### Films that contain cadmium: electron affinity, surface energy and mean nearest-neighbour distance

The table covers 9 films that contain cadmium. Each row gives the electron affinity, surface energy and mean nearest-neighbour distance as calculated with r2SCAN in the unnamed code.

| crystal | crystal structure | film | electron affinity (eV) | surface energy (J/m²) | mean nearest-neighbour distance (Å) |
|---|---|---|---|---|---|
| Cd2SiSnP4(100) | I-4 | 8.6 Å | 4.10 | 0.92 | 2.361 |
| ZnCdO2(11-20) | P3m1 | 6.7 Å | 4.64 | 0.84 | 1.964 |
| V2Cd2O7(110) | C2/m | 5.5 Å | 4.57 | 0.57 | 1.792 |
| ZnCd2Se2S(100) | I-4m2 | 10.5 Å | 4.11 | 0.41 | 2.474 |
| Cd3SeS2(100) | Imm2 | 4.2 Å | 3.72 | 0.36 | 2.483 |
| MgCdTe2(11-20) | P3m1 | 9.1 Å | 3.38 | 0.29 | 2.760 |
| CdPb4Te5(110) | I4/m | 21.2 Å | 3.97 | 0.27 | 3.042 |
| CdTe(10-10) | wurtzite | 16.2 Å | 3.97 | 0.24 | 2.800 |
| Cd2Hg3Te3Se2(010) | Cm | 6.9 Å | 4.10 | 0.23 | 2.682 |

There is a tendency for the mean nearest-neighbour distance to be smaller where the electron affinity is larger. Compare CdPb4Te5(110) with MgCdTe2(11-20): at 3.97 eV against 3.38 eV, the electron affinity of CdPb4Te5(110) is larger, while its mean nearest-neighbour distance of 3.042 Å is larger than the 2.760 Å of MgCdTe2(11-20).